# Data on distance to the site's neighbours and change in volume per atom for point defects in crystals that contain arsenic

This table contains calculated distance to the site's neighbours and change in volume per atom for 18 point defects in crystals that contain arsenic. Method: MACE-MPA-0+D3(BJ). Program: MACE 0.3.16.

| crystal | crystal structure | defect | mean distance to neighbours (Å) | change in volume (%) |
|---|---|---|---|---|
| AlGaInAs3 | P3m1 | B-doped, cell of 24 atoms | 2.2175 | -3.19 |
| CoAsS | P2_13 | 25% P | 2.2590 | -0.83 |
| AlGa2As2P | Pm | Be-doped, cell of 24 atoms | 2.2610 | -2.04 |
| Al2SbAs | Pmn2_1 | Si-doped, cell of 32 atoms | 2.4249 | 0.28 |
| GaAlAs2 | R3m | Ge-doped, cell of 28 atoms | 2.4496 | 0.58 |
| Al2In2AsP3 | Pm | Si-doped, cell of 32 atoms | 2.4707 | -0.26 |
| In2AsP | P3m1 | 12.5% Ge | 2.4731 | -2.08 |
| Sn2AsPCl2 | Pm | 25% S | 2.5486 | -1.35 |
| Nb4As3P | C2 | W-doped, cell of 32 atoms | 2.5505 | -0.48 |
| AlGaBiAs | I2_12_12_1 | 25% Si, +2% biaxial strain in the (001) plane | 2.5743 | -0.68 |
| GaInAsP | I2_12_12_1 | 12.5% Cd | 2.5904 | -0.20 |
| Al2Ga3As5 | R3m | Cd-doped, cell of 30 atoms | 2.6025 | 1.69 |
| Ga3SbAsP | Imm2 | Cd-doped, cell of 30 atoms | 2.6494 | 1.23 |
| Al2Ga2As3P | P3m1 | 16.7% Te | 2.6858 | 3.09 |
| GaIn7As8 | Pmm2 | Se-doped, cell of 32 atoms | 2.7004 | 0.47 |
| AlIn2SbAs2 | Imm2 | 25% Te | 2.8062 | 4.12 |
| KMg3ZnAsO3 | Amm2 | S-doped, cell of 36 atoms | 2.8150 | 0.82 |
| SbAs3Te6 | P2_1/m | Pb-doped, cell of 40 atoms | 3.1468 | 0.10 |

Where the distance to the site's neighbours is larger, the change in volume per atom is mostly larger as well. The tendency does not hold in every case. Compare Pb-doped SbAs3Te6 and Cd-doped Al2Ga3As5: the former has the larger distance to the site's neighbours (3.1468 Å against 2.6025 Å), but its change in volume per atom is smaller (0.10 % against 1.69 %). Distance to the site's neighbours: 2.5743 Å (AlGaBiAs with 25% Si) against 2.4249 Å (Si-doped Al2SbAs). Change in volume per atom: -0.68 % (AlGaBiAs with 25% Si) against 0.28 % (Si-doped Al2SbAs). Here too the distance to the site's neighbours of AlGaBiAs with 25% Si is larger and its change in volume per atom is smaller, contrary to the tendency. Averaged over the 4 crystals that contain antimony, the distance to the site's neighbours is 2.7568 Å. Over the others it is 2.5142 Å.